## Computed change in volume per atom and gap between filled and empty levels of phosphorus-doped crystals that contain oxygen

Below are r2SCAN values of change in volume per atom and gap between filled and empty levels for 18 phosphorus-doped crystals that contain oxygen, obtained with the unnamed plane-wave code.

```
crystal,crystal structure,defect,change in volume (%),gap between filled and empty levels (eV)
Ca3SnO,Pm-3m,"P-doped, cell of 40 atoms",-1.5,0.000
Hf3Ti3N4O6,Amm2,"P-doped, cell of 48 atoms",1.5,0.708
BiVO4,I4_1/a,"P-doped, cell of 24 atoms",2.1,1.861
MgZn7O8,P3m1,"P-doped, cell of 48 atoms",2.4,0.000
ZnO,rock salt,"P-doped, cell of 54 atoms",2.7,0.000
ZrO2,I4_1/amd,"P-doped, cell of 30 atoms",2.8,1.210
Bi2S3O12,C2/c,"P-doped, cell of 34 atoms",2.9,1.979
SrAl4O7,C2/c,"P-doped, cell of 24 atoms",3.6,1.186
MgTa2O6,P4_2/mnm,"P-doped, cell of 36 atoms",3.7,1.240
Ba4Zr3O10,I4/mmm,"P-doped, cell of 34 atoms",4.0,0.000
MgZnO2,P3m1,"P-doped, cell of 36 atoms",4.2,0.000
Sr3SiO,Pnma,"P-doped, cell of 40 atoms",4.6,0.000
MgGeO3,R-3,"P-doped, cell of 40 atoms",4.7,1.533
Y2Ti2O7,Fd-3m,"P-doped, cell of 44 atoms",4.8,1.087
In2O3,R-3c,"P-doped, cell of 30 atoms",5.1,0.137
Ti4Bi2O11,C2/m,"P-doped, cell of 34 atoms",5.3,0.477
Mg2CdO3,P-3m1,"P-doped, cell of 24 atoms",6.9,0.000
SnO2,Pa-3,"P-doped, cell of 24 atoms",8.2,0.000
```

The change in volume per atom appears unrelated to the gap between filled and empty levels within this set. A mean gap between filled and empty levels of 1.439 eV holds for the 3 crystals that contain bismuth, compared with 0.473 eV for the others.